Calculations with PET-OMat-S in UPET 0.3.1 supply the minimum optical phonon frequency and maximum zone-centre phonon frequency without LO shift of 18 crystals that contain zinc, and the table collects the results.

```
crystal        structure  min. optical phonon at Γ (cm⁻¹)  max. phonon at Γ, no LO shift (cm⁻¹)
ZnCoSiO4            Imma                             94.8                                718.79
TiZnN2              P3m1                            -87.0                                688.00
La2NbZnO6         P4/mmm                           -106.7                                648.98
Mg2ZnN2            P-3m1                             81.8                                516.15
Zn2CdSnO4           Amm2                            -37.1                                505.48
ZnCuS4            P2_1/c                             77.5                                493.21
Zn3HgSe2S2            Cm                             26.6                                271.15
Mn3ZnSe3S             Pm                             46.1                                270.09
Zn4Se3S            P-43m                             72.6                                267.76
MgZn2        cubic Laves                             72.9                                260.78
ZnSn5Se5S             Pm                             29.4                                242.82
CaZnTeSe             R3m                             35.4                                217.63
ZnBiAsSe             R3m                             29.7                                216.32
BaZn2As2          I4/mmm                             65.5                                204.21
MnZnSb2           P4/nmm                            -66.3                                202.07
Zn3Cd3Te5Se           Cm                             27.3                                184.24
LaZnAuAs2           P3m1                             48.3                                183.94
Zn2AuGe            F-43m                             66.0                                108.12
```

The maximum zone-centre phonon frequency without LO shift ranges from 108.12 cm⁻¹ for Zn2AuGe up to 718.79 cm⁻¹ for ZnCoSiO4, so these two crystals mark the lowest and the highest maximum zone-centre phonon frequency without LO shift in the table. The minimum optical phonon frequency does not appear to follow the maximum zone-centre phonon frequency without LO shift in any clear way for these crystals. A close similarity in maximum zone-centre phonon frequency without LO shift does not guarantee one in minimum optical phonon frequency. BaZn2As2 (204.21 cm⁻¹) and MnZnSb2 (202.07 cm⁻¹) are a case in point, with a minimum optical phonon frequency of 65.5 cm⁻¹ and -66.3 cm⁻¹. By convention, imaginary phonon frequencies are written in the table as negative numbers, and a structure that has them is not stable in the form shown.